### Density, band gap and lattice parameter a for a set of crystals of space group R3 that contain oxygen

The density, band gap and lattice parameter a given here for 19 crystals of space group R3 that contain oxygen came from LDA calculations run in CP2K. No calculation was needed for the mean atomic mass, which followed from the formula.

```
crystal,density (g/cm³),band gap (eV),mean atomic mass (u),a (Å)
Mg5ZnO6,3.3,2.66,24,5.6492
Mg2TiSiO6,3.9,3.50,22,4.8963
Na2TiMoO6,4.4,1.78,29,5.3355
Mg2TiGeO6,4.5,3.34,27,4.9829
Sc3GaO6,4.6,4.31,30,5.1989
Al3GaO6,4.8,4.95,25,4.7913
Mg2TiSnO6,4.9,3.29,31,5.1334
CaMgSn2O6,5.5,2.87,40,5.3656
MgZnGe2O6,5.7,3.16,33,4.9221
Ti2ZnCdO6,5.8,3.09,37,5.1188
Ni3SO6,5.8,0.25,30,4.8190
Ti2CdSnO6,5.8,1.33,42,5.2199
ZrMn2SnO6,6.1,1.10,42,5.2917
TiZn2SnO6,6.2,2.64,39,5.1436
AlGa2InO6,6.3,2.71,38,5.0602
TiZnCdSnO6,6.5,2.42,44,5.2416
ZrMn2PbO6,7.4,0.52,50,5.2752
Ag2BiPO6,7.5,0.00,55,5.3665
Ag2BiSbO6,7.9,0.00,64,5.6060
```

In most pairs of crystals, the one with the higher mean atomic mass had the smaller band gap. An example that did not follow was CaMgSn2O6 against Ni3SO6. The mean atomic mass was 40 u for CaMgSn2O6 and 30 u for Ni3SO6, yet the band gap of CaMgSn2O6 (2.87 eV) was larger than that of Ni3SO6 (0.25 eV). The series Mg2TiSiO6 3.50 eV, Mg2TiGeO6 3.34 eV, Mg2TiSnO6 3.29 eV differed in only one element, taken from successive rows of one group, and its band gap decreased step by step. The band gaps here were computed with LDA, which usually gives smaller values than measurement.